# Films that contain gallium: electron affinity, band gap and ionisation energy

Calculations with RPBE in GPAW provided the electron affinity, band gap and ionisation energy of 9 films that contain gallium, which are summarized in the table below. Structural relaxation had been done separately, with PBEsol, prior to the calculations reported here.

<table>
<tr><th>crystal</th><th>crystal structure</th><th>film</th><th>electron affinity (eV)</th><th>band gap (eV)</th><th>ionisation energy (eV)</th></tr>
<tr><td>Al3GaO6(100)</td><td>–</td><td>12 Å, Ga at the surface</td><td>3.145</td><td>3.8</td><td>7.0</td></tr>
<tr><td>AlGa3O6(100)</td><td>–</td><td>12 Å, Al at the surface</td><td>4.124</td><td>2.6</td><td>6.7</td></tr>
<tr><td>Ga2O3(100)</td><td>C2/m</td><td>11.9 Å</td><td>4.778</td><td>2.2</td><td>7.0</td></tr>
<tr><td>GaAlN2(11-20)</td><td>–</td><td>8 Å, Ga at the surface</td><td>3.355</td><td>2.2</td><td>5.6</td></tr>
<tr><td>GaP(110)</td><td>zinc blende</td><td>3.8 Å</td><td>3.450</td><td>2.0</td><td>5.4</td></tr>
<tr><td>GaIn2As2P(010)</td><td>Cm</td><td>4.2 Å</td><td>3.419</td><td>1.7</td><td>5.1</td></tr>
<tr><td>GaBP2(11-20)</td><td>P3m1</td><td>3.5 Å</td><td>4.004</td><td>1.3</td><td>5.3</td></tr>
<tr><td>Ga2Te3(11-20)</td><td>R-3m</td><td>4.1 Å</td><td>3.838</td><td>1.1</td><td>5.0</td></tr>
<tr><td>AlGa2AsP2(11-20)</td><td>P3m1</td><td>5.9 Å</td><td>4.817</td><td>0.4</td><td>5.2</td></tr>
</table>

There is a general tendency for the ionisation energy to be higher in crystals whose band gap is larger. Against this trend, AlGa3O6(100) has a larger band gap than Ga2O3(100) (2.6 eV versus 2.2 eV), and still the ionisation energy of AlGa3O6(100) is lower: 6.7 eV against 7.0 eV. The 3 crystals that contain oxygen have a mean ionisation energy of 6.9 eV, the others one of 5.3 eV.